## The band gap on the k-point mesh and net spin moment per atom of crystals of space group C2/m

Listed below are the band gap on the k-point mesh and net spin moment per atom of 10 crystals of space group C2/m, as calculated in VASP 6.6.1 with PBE+U. A gap below 0.1 eV counts as zero.

\begin{tabular}{lrr}
\hline
crystal & gap on the k-point mesh (eV) & net moment per atom (μB) \\
\hline
Rb2Fe3GeF12 & 2.6 & 0.22 \\
RbKFeF5 & 4.1 & 0.00 \\
VTl5O5 & 1.2 & 0.00 \\
NaTi2NiF11 & 3.7 & 0.13 \\
RbMnMo2O8 & 1.5 & 0.00 \\
RbFeCuO2 & 0.9 & 0.00 \\
Gd2Y6Rh5C12 & 0.0 & 0.00 \\
Ba3Nb2CoO9 & 1.9 & 0.20 \\
SrCr2O5 & 0.2 & 0.50 \\
Li5NiF8 & 1.8 & 0.21 \\
\hline
\end{tabular}

Within this table, the net spin moment per atom and the band gap on the k-point mesh show no clear relation to each other.